**The band gap, density and mean nearest-neighbour distance of crystals of space group I-4**

This table covers 8 crystals of space group I-4. Their band gap, density and mean nearest-neighbour distance were obtained from calculations with TM in VASP.

\begin{tabular}{lrrr}
\hline
crystal & band gap (eV) & density (g/cm³) & mean nearest-neighbour distance (Å) \\
\hline
Al4SeC2S & 1.5 & 3.2 & 2.0716 \\
BaSrAgSbO6 & 0.9 & 6.5 & 2.1427 \\
LaLuNb2S8 & 1.1 & 4.5 & 2.3881 \\
Ga2CuAgSe4 & 0.5 & 5.7 & 2.4383 \\
AlCd2CuSe4 & 0.7 & 5.3 & 2.4602 \\
AlCdCuHgSe4 & 0.3 & 6.0 & 2.4630 \\
MgHgPb2As4 & 0.0 & 6.7 & 2.6379 \\
SiSnPb2Sb4 & 0.0 & 8.1 & 2.8843 \\
\hline
\end{tabular}

Of all entries, the highest density belongs to SiSnPb2Sb4 (8.1 g/cm³) and the lowest density to Al4SeC2S (3.2 g/cm³). On the whole, the density falls as the band gap rises, though the trend admits exceptions. One departure from the trend concerns BaSrAgSbO6 and Ga2CuAgSe4. The band gap is 0.9 eV for BaSrAgSbO6 and 0.5 eV for Ga2CuAgSe4, while the density is 6.5 g/cm³ and 5.7 g/cm³ respectively, so the density of BaSrAgSbO6 is higher.